For 6 point defects in crystals that contain iron, we calculated the density of states near the Fermi level and maximum atomic spin moment with WC in SIESTA, and the results are listed in the table. Before these calculations, the structures had been relaxed with r2SCAN, which is not the method used for the values here.

```
crystal    crystal structure                               defect  DOS within 0.4 eV of the Fermi level (states/eV per atom)  max. spin moment of an atom (μB)
Fe3Ge               P6_3/mmc                             5.56% Ni                                                        0.8                              2.34
FeCo2NiB4               Amm2     N interstitial, cell of 25 atoms                                                        0.5                              1.01
BaFe2As2              I4/mmm  Fe-on-As antisite, cell of 25 atoms                                                        1.0                              2.66
FeNi3             Cu3Au type           Ge-doped, cell of 32 atoms                                                        0.9                              2.88
Ba2NbFeO6             P4/mmm    Cu interstitial, cell of 31 atoms                                                        0.2                              3.59
FeCo4Ni4              I4/mmm           Pt-doped, cell of 27 atoms                                                        1.1                              2.74
```

The highest density of states near the Fermi level in the table belongs to Pt-doped FeCo4Ni4, at 1.1 states/eV per atom, and the lowest to the Cu interstitial in Ba2NbFeO6, at 0.2 states/eV per atom. Knowing the maximum atomic spin moment of a crystal here tells you little about its density of states near the Fermi level.